### A table of crystals that contain indium with their minimum direct gaps

For 8 crystals that contain indium, the table gives the minimum direct gaps. These are calculated values, obtained with LDA in SIESTA 5.4.2. We did not relax the structures with the same method: that step had already been done with rev-vdW-DF2. The mean atomic mass is fixed by the composition, so it is given here without any calculation.

```
crystal    structure  mean atomic mass (u)  minimum direct gap (eV)
In2Ge2O5       P-3m1                  50.5                     0.37
InB7N8          Amm2                  18.9                     0.92
AlIn3B2N6       Amm2                  39.8                     0.19
InB7N8          Cmm2                  18.9                     2.75
In2PCl         P-6m2                  74.0                     0.48
InAlN2          Pmma                  42.5                     0.83
InB2N3          R-3c                  29.7                     2.09
InB5N6            Cm                  21.1                     2.79
```

The minimum direct gap ranges from 0.19 eV for AlIn3B2N6 up to 2.79 eV for InB5N6. On the whole, the mean atomic mass is lower where the minimum direct gap is larger, although this is a tendency and not a strict rule. In2PCl and AlIn3B2N6 go against the tendency. Although the minimum direct gap of In2PCl is larger (0.48 eV versus 0.19 eV), its mean atomic mass is higher than that of AlIn3B2N6 (74.0 u versus 39.8 u). Of the crystals in the table, 5 contain boron. Their mean minimum direct gap is 1.75 eV, while that of the others is 0.56 eV.